## Films that contain silver: density of states near the Fermi level and work function

We calculated density of states near the Fermi level and work function for 8 films that contain silver with r2SCAN. GPAW 26.7.0 was used for all runs. The results are listed below. The crystal structures were relaxed beforehand with PBEsol.

```
crystal        crystal structure                     film  DOS within 0.2 eV of the Fermi level (states/eV per atom)  work function (eV)
Ti4CuAg(110)              P4/mmm                    6.2 Å                                                      1.600               3.993
Zr2Ag(001)                I4/mmm                   17.9 Å                                                      0.934               3.767
Al3Ag(111)            Cu3Au type                   11.6 Å                                                      0.394               4.007
CuAg2Sb(100)              Pmn2_1                    9.2 Å                                                      0.148               4.354
Ag2Au3(111)                    –  12 Å, Ag at the surface                                                      0.270               4.545
ScAg(110)                      –   7 Å, Sc at the surface                                                      1.048               3.605
Ag2Au(111)                     –   7 Å, Ag at the surface                                                      0.297               4.622
NiCu3Ag2(100)               C2/m                   15.9 Å                                                      0.446               4.308
```

The density of states near the Fermi level ranges from 0.148 states/eV per atom for CuAg2Sb(100) to 1.600 states/eV per atom for Ti4CuAg(110). In most cases, the crystal with the higher density of states near the Fermi level has the smaller work function. Compare Ag2Au(111) with CuAg2Sb(100). The density of states near the Fermi level is 0.297 states/eV per atom for Ag2Au(111) and 0.148 states/eV per atom for CuAg2Sb(100). The work function is 4.622 eV for Ag2Au(111) and 4.354 eV for CuAg2Sb(100), so Ag2Au(111) has the larger work function despite its higher density of states near the Fermi level.